## The minimum direct gap, mean nearest-neighbour distance and effective hole mass of crystals that contain sulfur

Using GFN1-xTB in tblite 0.8.0, we calculated the minimum direct gap, mean nearest-neighbour distance and effective hole mass of 9 crystals that contain sulfur, and the results are collected in the table below. Unlike the other columns, the mean atomic mass was not calculated but simply read off the chemical formula.

```
crystal           mean atomic mass (u)  minimum direct gap (eV)  mean nearest-neighbour distance (Å)  hole mass (mₑ)
W2MoS6 (Cm)                         73                    1.756                                2.419           0.686
W2MoSe2S4 (Cm)                      83                    1.752                                2.446           0.705
W2Se3S (Cm)                        106                    1.704                                2.468           0.693
W3MoS8 (Imm2)                       75                    1.603                                2.418           0.753
W2Mo2Se3S5 (Pm)                     80                    1.486                                2.447           0.996
W2Mo2Se7S (Cm)                      95                    1.425                                2.519           0.675
Zr3HfS8 (P1)                        59                    0.804                                2.528           0.708
W2Mo2TeS7 (P3m1)                    76                    0.724                                2.455           0.732
ZrS2 (Pca2_1)                       52                    0.667                                2.543           0.796
```

A larger mean nearest-neighbour distance tends to go with a smaller minimum direct gap in this table. One pair that breaks the pattern is W2MoSe2S4 and W3MoS8. Although W2MoSe2S4 has a larger mean nearest-neighbour distance (2.446 Å, compared with 2.418 Å for W3MoS8), its minimum direct gap is larger (1.752 eV, compared with 1.603 eV). For mean nearest-neighbour distance, ZrS2 sits at the upper end of the table with 2.543 Å and W3MoS8 at the lower end with 2.418 Å.